## Work function and density of states near the Fermi level of films that contain lithium

Below are 13 films that contain lithium with their work function and density of states near the Fermi level. All values were calculated in Quantum ESPRESSO at the PBEsol level.

```
crystal         crystal structure                    film  work function (eV)  DOS within 0.2 eV of the Fermi level (states/eV per atom)
LiB2C4(010)                  Amm2                   7.9 Å               5.927                                                       0.45
Li5Mg(11-20)                P-6m2                   9.2 Å               2.996                                                       0.57
LiGa2Ir(110)                    –  8 Å, Li at the surface               4.112                                                       0.40
LiHf3Ge2(101)                   –  8 Å, Li at the surface               3.825                                                       0.79
Li4RhH4(001)                 I4/m                   6.1 Å               3.202                                                       0.18
LiIr(11-20)               WC type                   5.3 Å               3.990                                                       0.75
LiSnSb(100)                Cmc2_1                   4.3 Å               3.805                                                       0.46
LiCd(111)                   Fd-3m                  11.5 Å               3.842                                                       0.45
LiBeCuIr(110)               F-43m                   5.9 Å               3.913                                                       0.42
Li2CuO2(010)                 Immm                   3.7 Å               2.742                                                       0.70
LiGaCo2O4(010)               C2/m                   5.7 Å               4.413                                                       0.73
LiOsO3(11-20)                 R3c                   5.0 Å               5.177                                                       0.55
Li3As(111)             Cu3Au type                   6.8 Å               3.847                                                       0.39
```

The highest density of states near the Fermi level in the table is that of LiHf3Ge2(101) (0.79 states/eV per atom), the lowest that of Li4RhH4(001) (0.18 states/eV per atom). Between the density of states near the Fermi level and the work function there is no clear connection in this set. Split by whether they contain oxygen: 3 crystals do, with a mean density of states near the Fermi level of 0.66 states/eV per atom, and the rest average 0.49 states/eV per atom.